# Transverse speed of sound and Young's modulus in crystals that contain silicon

Here we look at 12 crystals that contain silicon. The table shows their transverse speed of sound and Young's modulus. We calculated these values with PBEsol, using VASP.

| crystal | transverse speed of sound (km/s) | Young's modulus (GPa) |
|---|---|---|
| ZrSiO (P4/nmm) | 4.584 | 298.3 |
| ZrSi4C5 (I-4) | 5.055 | 253.9 |
| GaSiO3 (P-31m) | 4.205 | 191.6 |
| TiNi4SiO8 (F-43m) | 3.580 | 186.7 |
| Sc2AlSi2 (Immm) | 4.603 | 173.9 |
| LuYSi2O7 (C2) | 3.491 | 167.2 |
| MgZnSi2O6 (C2/c) | 4.063 | 149.5 |
| ZnSiSbP (I2_12_12_1) | 2.956 | 99.7 |
| SiSn (Pmma) | 2.698 | 84.3 |
| IrSi2 (fluorite) | 1.675 | 72.8 |
| HfSiO4 (F-43m) | 2.610 | 62.5 |
| Tl2SiF6 (Fm-3m) | 1.004 | 17.2 |

Which crystal has the highest transverse speed of sound? The answer is ZrSi4C5, with 5.055 km/s. The lowest transverse speed of sound is found for Tl2SiF6, with 1.004 km/s. The Young's modulus and the transverse speed of sound tend to move together. Where the Young's modulus is higher, the transverse speed of sound is usually higher too. A few crystals may not follow this. Be careful with this trend. For GaSiO3, the Young's modulus is 191.6 GPa and the transverse speed of sound is 4.205 km/s. For Sc2AlSi2, the Young's modulus is 173.9 GPa and the transverse speed of sound is 4.603 km/s. Here the higher Young's modulus comes with a transverse speed of sound that is lower.